# Results for crystals that contain scandium: band gap and mean nearest-neighbour distance

Listed here are band gap and mean nearest-neighbour distance for 16 crystals that contain scandium. They were obtained from calculations with VASP at the PBEsol level. Mean atomic masses follow from the formula of each crystal and are not results of the calculations. As usual for PBEsol, the calculated band gaps are expected to be smaller than measured values. It is not shown here that all of these crystals are obtainable. Several may exist only on paper.

| crystal | structure | mean atomic mass (u) | band gap (eV) | mean nearest-neighbour distance (Å) |
|---|---|---|---|---|
| LaScAl4Bi2O12 | P-42m | 45.09 | 2.531 | 1.98 |
| Sc2O3 | P-4m2 | 27.58 | 1.843 | 2.10 |
| Sc3InN4 | Pmm2 | 38.21 | 1.332 | 2.13 |
| ScHfSi | P6_3/mmc | 83.84 | 0.000 | 2.75 |
| YScSb2 | P4/mmm | 94.35 | 0.000 | 2.99 |
| YScO3 | C2/m | 36.37 | 3.802 | 2.09 |
| BaSc2SnO6 | P4/mmm | 44.19 | 0.000 | 2.18 |
| Sc3Ta3Al2N2 | Amm2 | 75.97 | 0.000 | 2.29 |
| ScInN2 | P-6m2 | 46.95 | 0.274 | 2.15 |
| YScAlN3 | Imm2 | 33.81 | 0.463 | 2.15 |
| ScV4N5 | P4/mmm | 31.88 | 0.000 | 1.84 |
| ScNbSi2 | Amm2 | 48.51 | 0.000 | 2.64 |
| La2YScBe4O10 | P1 | 33.76 | 4.228 | 1.75 |
| YScB2S6 | R-3 | 34.78 | 1.620 | 1.98 |
| YSc2N3 | C2/c | 36.81 | 0.000 | 2.25 |
| Sc2TiSiO7 | Cm | 25.26 | 4.109 | 1.78 |

- YScSb2 has the largest mean nearest-neighbour distance in this set (2.99 Å). The smallest value is that of La2YScBe4O10 (1.75 Å).
- Crystals with a higher mean atomic mass tend to have a larger mean nearest-neighbour distance as well, though not in every case.
- LaScAl4Bi2O12 and YScAlN3 do not follow this tendency. LaScAl4Bi2O12 has the higher mean atomic mass (45.09 u against 33.81 u), but its mean nearest-neighbour distance (1.98 Å) is smaller than that of YScAlN3 (2.15 Å).